# Summary of degree of spin polarisation near the Fermi level and Fermi velocity across crystals of three elements

This table holds degree of spin polarisation near the Fermi level and Fermi velocity of 9 crystals of three elements, each computed with revPBE using SIESTA. Geometries come from an earlier relaxation with PBEsol.

\begin{tabular}{lrrr}
\hline
crystal & structure & degree of spin polarisation (\%) & mean Fermi velocity (×10⁵ m/s) \\
\hline
MnIrSb & half-Heusler & 44.7 & 4.32 \\
MnWB2 & Amm2 & 9.6 & 4.21 \\
MnCdTe2 & P-3m1 & 0.2 & 3.74 \\
CoNiRu2 & R-3m & 5.4 & 3.51 \\
NiReBi & half-Heusler & 48.0 & 2.89 \\
CrWN2 & P-6m2 & 46.1 & 2.66 \\
CoNi2Cu & P2/m & 73.1 & 2.42 \\
AlCo2Pt & Pmmm & 67.0 & 2.29 \\
FeCoO2 & P4/mmm & 91.1 & 1.34 \\
\hline
\end{tabular}

The Fermi velocity ranges from 1.34 ×10⁵ m/s for FeCoO2 to 4.32 ×10⁵ m/s for MnIrSb. In most cases a higher degree of spin polarisation near the Fermi level comes with a lower Fermi velocity. MnIrSb and MnCdTe2 run against this: MnIrSb has the higher degree of spin polarisation near the Fermi level (44.7 % against 0.2 %), yet its Fermi velocity is higher, 4.32 ×10⁵ m/s against 3.74 ×10⁵ m/s. The mean Fermi velocity is 4.09 ×10⁵ m/s among the 3 crystals that contain manganese and 2.52 ×10⁵ m/s among the rest.